Calculated bulk modulus and volume per atom of crystals of two elements

This table collects calculated bulk modulus and volume per atom for 10 crystals of two elements. The calculations were carried out in VASP 6.6.1 with r2SCAN.

```
crystal   structure  bulk modulus (GPa)  volume per atom (Å³)
AlTe      rock salt               56.72                24.869
AlSe      rock salt               69.73                20.045
NbCd3    Cu3Au type              106.49                19.592
ScAl      CsCl type               81.42                19.174
ScPd      CsCl type              123.47                17.917
HgPt         P4/mmm              161.88                17.752
YO        rock salt              155.61                13.789
GaNi      CsCl type              175.24                11.907
VO2          rutile              246.39                 9.763
GeC3          P-4m2              264.91                 8.610
```

On the whole, crystals with a larger volume per atom have a lower bulk modulus, although the pattern is not perfect. NbCd3 goes against this. Its volume per atom is larger than that of ScAl (19.592 Å³ against 19.174 Å³), yet its bulk modulus is higher (106.49 GPa against 81.42 GPa).

Looking at the volume per atom, the two ends of the range are AlTe at 24.869 Å³ and GeC3 at 8.610 Å³. Averaged over the 3 crystals that contain aluminium, the volume per atom is 21.363 Å³, compared with 14.190 Å³ for the rest.